**Computed minimum optical phonon frequency, transverse speed of sound and elastic constant C33 of selected crystals of space group P6_3/mmc that contain germanium**

The table lists the minimum optical phonon frequency, transverse speed of sound and elastic constant C33 of 6 crystals of space group P6_3/mmc that contain germanium, as calculated at the MACE-MPA-0 level with MACE.

| crystal | min. optical phonon at Γ (cm⁻¹) | transverse speed of sound (km/s) | C33 (GPa) |
|---|---|---|---|
| Ti2InGe | 63 | 2.151 | 148.4 |
| Cr2AlGe | 41 | 2.163 | 214.2 |
| Ru3Ge | -65 | 2.305 | 417.1 |
| W2GeC | 47 | 2.382 | 322.9 |
| VCoGe | 52 | 2.601 | 219.5 |
| LaMoGe3 | 61 | 2.616 | 175.1 |

Among the crystals listed, the minimum optical phonon frequency is highest for Ti2InGe, at 63 cm⁻¹, and lowest for Ru3Ge, at -65 cm⁻¹. A tendency is observed for the elastic constant C33 to be lower where the minimum optical phonon frequency is higher. Not every pair fits. For W2GeC the minimum optical phonon frequency is 47 cm⁻¹ and the elastic constant C33 is 322.9 GPa. For Cr2AlGe they are 41 cm⁻¹ and 214.2 GPa. The elastic constant C33 of W2GeC is higher, although its minimum optical phonon frequency is higher. Negative entries in the phonon frequency table denote imaginary frequencies. Their presence indicates that the structure is unstable in the form considered.